Summary: elastic constant C33 and c-axis Drude plasma energy of crystals that contain niobium

The table lists the elastic constant C33 and c-axis Drude plasma energy of 17 crystals that contain niobium, which I calculated with r2SCAN in the unnamed plane-wave code.

| crystal | structure | C33 (GPa) | c-axis Drude plasma energy (eV) |
|---|---|---|---|
| NbIrRu2 | P4/mmm | 428.7 | 7.5 |
| NbW4 | R-3m | 452.4 | 7.1 |
| TiNbSi | P3m1 | 226.9 | 3.6 |
| NbW2C3 | P-6m2 | 892.3 | 2.0 |
| TaNbMoC2 | R3m | 480.4 | 6.5 |
| NbMoSi | P3m1 | 262.0 | 5.8 |
| Hf2NbC2N | P3m1 | 498.5 | 3.4 |
| Hf2NbCN2 | P-3m1 | 481.8 | 5.5 |
| NbIr | P4/mmm | 471.6 | 7.8 |
| HfNbN | P3m1 | 437.4 | 3.2 |
| NbMo3 | P4/mmm | 453.1 | 7.6 |
| HfNbB2 | R-3m | 328.1 | 6.1 |
| Nb2RuMo | P4/mmm | 431.9 | 4.4 |
| Nb2AsP | P-6m2 | 381.3 | 2.5 |
| Nb2B | CdI2 type | 342.4 | 3.7 |
| TiNb3 | P4/mmm | 196.9 | 6.3 |
| TaNb2Ru3 | P4/mmm | 322.2 | 4.9 |

The c-axis Drude plasma energy ranges from 2.0 eV for NbW2C3 to 7.8 eV for NbIr. The elastic constant C33 and the c-axis Drude plasma energy do not appear to be related in any clear way here. NbIrRu2 and Nb2RuMo have nearly the same elastic constant C33 (428.7 GPa and 431.9 GPa) but clearly different c-axis Drude plasma energies (7.5 eV and 4.4 eV).

Some of these crystals exist only on paper, and calculations like these do not tell whether all of them can be made.